Crystals of space group Cm that contain tellurium: volume per atom and band gap

This table shows the volume per atom and band gap of 9 crystals of space group Cm that contain tellurium. None of the values is measured: all were calculated in VASP 6.6.1 with PBE.

```
crystal       volume per atom (Å³)  band gap (eV)
CsLiCr2Te2S3                 29.58           0.00
Zn5Ag2SiTe8                  30.38           0.00
In5Bi7Te5Se7                 31.98           0.00
Ge2Sb2Te5                    32.19           0.23
Sn2Te                        32.29           0.00
MgBeTe3                      34.60           0.35
CdHg5Te6                     36.69           0.00
BaTe                         45.02           1.47
RaTe                         64.98           2.09
```

Crystals with a larger volume per atom tend to have a larger band gap as well. We should not read too much into this tendency. For CdHg5Te6 the volume per atom is 36.69 Å³ and for Ge2Sb2Te5 it is 32.19 Å³, so CdHg5Te6 has the larger volume per atom. Its band gap, however, is smaller, at 0.00 eV against 0.23 eV.